### Calculated surface energy and work function of films with (10-10) faces

For 6 films with (10-10) faces, we calculated surface energy and work function with r2SCAN+D3(BJ)-ATM, using the unnamed code. The results are given in the following table.

| crystal | crystal structure | film | surface energy (J/m²) | work function (eV) |
|---|---|---|---|---|
| NbS(10-10) | NiAs type | 16.9 Å | 1.12 | 4.1 |
| CuPd3Sn4(10-10) | P-3m1 | 7.1 Å | 1.18 | 4.2 |
| MoN(10-10) | P6_3/mmc | 4.9 Å | 2.34 | 4.5 |
| Al3Pt2(10-10) | P-3m1 | 7.3 Å | 2.24 | 4.7 |
| Ru2B3(10-10) | P6_3/mmc | 10.0 Å | 2.88 | 5.0 |
| Ir3W(10-10) | P6_3/mmc | 4.8 Å | 3.36 | 5.0 |

Of all entries, NbS(10-10) shows the lowest surface energy, 1.12 J/m², and Ir3W(10-10) the highest, 3.36 J/m². There is a general tendency for the work function to be larger in crystals whose surface energy is higher. Not every pair follows the rule. For MoN(10-10) the surface energy is 2.34 J/m² and for Al3Pt2(10-10) it is 2.24 J/m², yet the work function of MoN(10-10) (4.5 eV) is smaller than that of Al3Pt2(10-10) (4.7 eV).